Calculations with LDA in GPAW 26.7.0 were carried out for 6 crystals that contain gallium. The table lists the resulting formation energy, effective hole mass and maximum zone-centre phonon frequency without LO shift.

```
crystal           formation energy (eV/atom)  hole mass (mₑ)  max. phonon at Γ, no LO shift (cm⁻¹)
Ga2TeSe (P6_3mc)                     -0.4025             0.1                                 300.6
GaInSeS (P6_3mc)                     -0.5749             0.2                                 303.7
GaBAsP (R3m)                         -0.0951             0.2                                 723.7
Ga2CS (R3m)                          -0.0581             0.3                                 656.7
Al3GaSbAs3 (Cm)                      -0.3494             0.2                                 360.0
GaInSeS (R3m)                        -0.5495             0.2                                 314.1
```

Crystals with a higher formation energy generally had a higher maximum zone-centre phonon frequency without LO shift as well. Against the tendency, Ga2TeSe shows a higher formation energy than GaInSeS (P6_3mc) (-0.4025 eV/atom vs. -0.5749 eV/atom), while its maximum zone-centre phonon frequency without LO shift is lower (300.6 cm⁻¹ vs. 303.7 cm⁻¹). The upper end of the formation energy range was -0.0581 eV/atom, for Ga2CS. The lower end was -0.5749 eV/atom, for GaInSeS (P6_3mc).